**Calculated lattice parameter c, mean nearest-neighbour distance and Fermi velocity for crystals with the hcp structure**

The table below gives the lattice parameter c, mean nearest-neighbour distance and Fermi velocity of 6 crystals with the hcp structure, calculated with PBE+SOC in VASP.

```
crystal,c (Å),mean nearest-neighbour distance (Å),mean Fermi velocity (×10⁵ m/s)
Tc,4.386,2.7059,4.901
Lu,5.454,3.3950,2.823
Ru,4.277,2.6521,6.272
Ti,4.650,2.8767,2.676
Na,6.164,3.7146,10.320
Y,5.671,3.5346,2.578
```

There is no crystal that breaks the pattern: the order by mean nearest-neighbour distance is the order by lattice parameter c.